# Volume per atom, minimum direct gap and electronic permittivity of crystals that contain calcium

The 9 crystals that contain calcium in the table are listed with their volume per atom, minimum direct gap and electronic permittivity. These were obtained from calculations with LDA in the unnamed plane-wave code.

```
crystal                    volume per atom (Å³)  minimum direct gap (eV)  electronic relative permittivity
CaF2 (fluorite)                           12.59                     7.65                              2.37
CaBiAsO6 (P312)                           12.62                     2.02                              4.36
CaO (rock salt)                           13.04                     3.81                              3.88
CaZnO2 (P3m1)                             13.82                     1.71                              4.19
CaSiF6 (Fm-3m)                            14.55                     7.44                              1.89
CaTiF6 (Fm-3m)                            16.64                     4.98                              2.20
CsCaH3 (cubic perovskite)                 17.85                     2.67                              3.84
CaHfF6 (Fm-3m)                            18.34                     7.37                              2.00
CaZrF6 (Fm-3m)                            18.49                     7.10                              2.02
```

Crystals with a larger minimum direct gap mostly have a lower electronic permittivity. CaF2 and CaHfF6 run against this tendency. CaF2 has the larger minimum direct gap, 7.65 eV against 7.37 eV, but its electronic permittivity, 2.37, is higher than the 2.00 of CaHfF6. The electronic permittivity decreases at every step along CaTiF6 2.20, CaZrF6 2.02, CaHfF6 2.00, where only one element changes down a group.